### Calculated band gap on the k-point mesh and maximum atomic spin moment for crystals that contain vanadium

The table lists band gap on the k-point mesh and maximum atomic spin moment for 13 crystals that contain vanadium, calculated with PBE+U in VASP. A gap below 0.1 eV counts as zero.

```
crystal             gap on the k-point mesh (eV)  max. spin moment of an atom (μB)
V2Mn2FeO8 (Cmce)                            2.40                              4.57
RbV2FeO7 (P2/c)                             2.21                              4.28
Ba2TiVO6 (C2/c)                             1.37                              1.01
LaVAgO4 (P4/nmm)                            0.53                              1.00
CsVInF5 (Imma)                              0.19                              1.90
KV3AlO8 (Cm)                                0.86                              1.08
La4Ti2VO12 (P-1)                            1.72                              0.98
Sr5V4MoO15 (C2/m)                           0.54                              1.73
LiV2AgO6 (C2/c)                             1.91                              0.00
Ba5V4NiO15 (Cmmm)                           0.00                              1.80
VCd3Fe3O8 (C2/m)                            0.63                              3.74
NaV4Cr3O12 (P1)                             0.36                              3.68
Na6Ti2VF18 (P-3m1)                          2.17                              0.99
```

In this set, band gap on the k-point mesh shows no clear dependence on maximum atomic spin moment.